Band gap and effective hole mass of 7 crystals of three elements, from PW91 calculations in FLEUR MaX-R8.1. Structures were relaxed beforehand with PBEsol. The mean atomic mass is not calculated but taken from the formula.

| crystal | structure | band gap (eV) | mean atomic mass (u) | hole mass (mₑ) |
|---|---|---|---|---|
| NaScSe2 | R-3m | 1.221 | 56 | 0.4 |
| NaLi2F3 | Immm | 7.654 | 16 | 2.3 |
| Na2Zn3Te4 | P-43m | 0.978 | 84 | 0.3 |
| HgPbS2 | P3m1 | 0.697 | 118 | 0.7 |
| ScAgS2 | R-3m | 1.304 | 54 | 0.3 |
| ZnHgS2 | P3m1 | 0.460 | 83 | 0.2 |
| ZnSnO3 | R32 | 1.207 | 46 | 1.7 |

Mean atomic mass tends to fall as band gap rises in this table. NaScSe2 and ZnSnO3 go against this. NaScSe2 has the larger band gap (1.221 eV against 1.207 eV) but a higher mean atomic mass (56 u against 46 u). The 3 crystals that contain sodium have a mean band gap of 3.284 eV, the others 0.917 eV.